## Maximum atomic spin moment and maximum shift of a host atom across silver vacancies

For each of 6 silver vacancies, we calculated the maximum atomic spin moment and maximum shift of a host atom with PBE, using VASP.

\begin{tabular}{lrrrr}
\hline
crystal & crystal structure & defect & max. spin moment of an atom (μB) & max. shift of a host atom (Å) \\
\hline
GaInAg2S4 & I-4 & Ag vacancy (site 2 of 2), cell of 31 atoms & 0.04 & 0.13 \\
AlAgO2 & R-3m & Ag vacancy, cell of 27 atoms & 0.09 & 0.05 \\
LiTa2AgO6 & R3 & Ag vacancy, cell of 39 atoms & 0.15 & 0.12 \\
CdAg2O4 & I4\_1/amd & Ag vacancy, cell of 27 atoms & 0.44 & 0.20 \\
Na2CuAgO4 & Amm2 & Ag vacancy, +0.5\% biaxial strain in the (100) plane, cell of 31 atoms & 0.48 & 0.32 \\
VAlAg2O4 & P-3m1 & Ag vacancy, cell of 31 atoms & 1.56 & 0.19 \\
\hline
\end{tabular}

The Ag vacancy in AlAgO2 and the Ag vacancy in Na2CuAgO4 mark the lower and upper limits of the maximum shift of a host atom, with 0.05 Å and 0.32 Å respectively. In this set, a larger maximum shift of a host atom generally comes with a larger maximum atomic spin moment, although the relation is not strict. The Ag vacancy in GaInAg2S4 goes against the trend when set beside the Ag vacancy in AlAgO2. Its maximum shift of a host atom is larger, 0.13 Å against 0.05 Å, while its maximum atomic spin moment is smaller, 0.04 μB against 0.09 μB.